Copper-doped crystals that contain sulfur: distance to the site's neighbours and change in volume per atom

Using SevenNet 0.13.0 at the SevenNet-0 level, we have calculated the distance to the site's neighbours and change in volume per atom of 8 copper-doped crystals that contain sulfur, and the table below sets them side by side.

```
crystal      crystal structure                                                               defect  mean distance to neighbours (Å)  change in volume (%)
ZnCd5SeS5                 P3m1                                           Cu-doped, cell of 48 atoms                            2.359                 -1.43
Mg2AlAgS4                I-42m                                           Cu-doped, cell of 40 atoms                            2.345                 -1.29
MgCdSeS                   P3m1                                           Cu-doped, cell of 36 atoms                            2.432                 -1.07
Zn3SeS2                     R3                                           Cu-doped, cell of 24 atoms                            2.352                 -0.74
Zn3Cd3Se2S4               P3m1                                           Cu-doped, cell of 36 atoms                            2.388                 -0.63
Mg2ZnCdS4                I-42m  Cu-doped, +1.2% biaxial strain in the (001) plane, cell of 32 atoms                            2.352                 -0.44
Mg2ZnSe2S               Cmc2_1                                           Cu-doped, cell of 48 atoms                            2.419                 -0.26
Ni3S4                    Fd-3m                                           Cu-doped, cell of 28 atoms                            2.252                  1.07
```

Setting the distance to the site's neighbours beside the change in volume per atom, we see no recognizable trend in the values of this table. The 5 crystals that contain selenium have a mean distance to the site's neighbours of 2.390 Å, while the remaining ones average 2.316 Å. The distance to the site's neighbours ranges from 2.252 Å for Cu-doped Ni3S4 up to 2.432 Å for Cu-doped MgCdSeS.